### Table of densities of states near the Fermi level for crystals of three elements

We calculated the densities of states near the Fermi level of 14 crystals of three elements. The method was LDA, and the program was FLEUR. The results are in the table. We did not relax the structures here. That had been done earlier with PBEsol. No calculation was needed for the mean atomic mass. The formula fixed it.

| crystal | mean atomic mass (u) | DOS within 0.2 eV of the Fermi level (states/eV per atom) |
|---|---|---|
| Au3Pd3Sn2 (R-3m) | 143 | 0.39 |
| MnWSn (P6_3/mmc) | 119 | 0.83 |
| InAg6Sn (P4/mmm) | 110 | 0.31 |
| Mn2AlAu (Pmmm) | 83 | 0.91 |
| YAg3Si2 (P6/mmm) | 78 | 0.41 |
| MgHf3N4 (Pm-3m) | 77 | 0.15 |
| TaNbC2 (P4/mmm) | 74 | 0.34 |
| AlNiRu (Cmcm) | 62 | 0.91 |
| NiPdSi2 (P2_1) | 55 | 0.31 |
| Sc3InB (Pm-3m) | 52 | 1.13 |
| VNiSi (half-Heusler) | 46 | 1.42 |
| MoSiC2 (P6_3mc) | 37 | 0.35 |
| NbVO4 (P-4m2) | 35 | 0.44 |
| TiAl3N4 (P-43m) | 23 | 0.49 |

Mean atomic mass and density of states near the Fermi level showed no clear relation in this table. The 3 crystals that contain nickel had a mean density of states near the Fermi level of 0.88 states/eV per atom. The others averaged 0.52 states/eV per atom.